The entropy at 298 K, longitudinal speed of sound, minimum optical phonon frequency and shear modulus given below for 14 crystals of space group R-3m come from calculations with PET-OMAD-S in UPET 0.3.1.

| crystal | entropy at 298 K (J/(K·mol of atoms)) | longitudinal speed of sound (km/s) | min. optical phonon at Γ (cm⁻¹) | shear modulus (GPa) |
|---|---|---|---|---|
| RbBiS2 | 41 | 3.642 | 55 | 23.3 |
| Sr2IN | 38 | 3.950 | 61 | 26.4 |
| LiYSe2 | 35 | 4.083 | 128 | 27.2 |
| AgBiTe2 | 52 | 2.973 | 65 | 18.2 |
| NaRhO2 | 18 | 5.925 | 173 | 67.5 |
| Rh | 30 | 6.236 | 132 | 154.2 |
| Al4C3 | 13 | 10.084 | 159 | 105.6 |
| AgBiS2 | 43 | 3.541 | 69 | 19.9 |
| KTlO2 | 29 | 4.079 | 101 | 33.3 |
| Mg2PI | 35 | 4.649 | 29 | 25.2 |
| CdPb3Te4 | 54 | 2.809 | 38 | 16.3 |
| Ca2PI | 37 | 4.227 | 68 | 21.1 |
| CaGe2 | 34 | 4.867 | 145 | 38.8 |
| TlBiTe2 | 55 | 2.582 | 49 | 17.6 |

- The shear modulus and the entropy at 298 K broadly move in opposite directions: a higher shear modulus usually comes with a lower entropy at 298 K.
- A counterexample is Rh, whose shear modulus (154.2 GPa) is higher than that of NaRhO2 (67.5 GPa) but whose entropy at 298 K (30 J/(K·mol of atoms)) is higher than the value for NaRhO2 (18 J/(K·mol of atoms)).
- Taken as a group, the 3 crystals that contain tellurium average 54 J/(K·mol of atoms) in entropy at 298 K, against 32 J/(K·mol of atoms) for all other entries.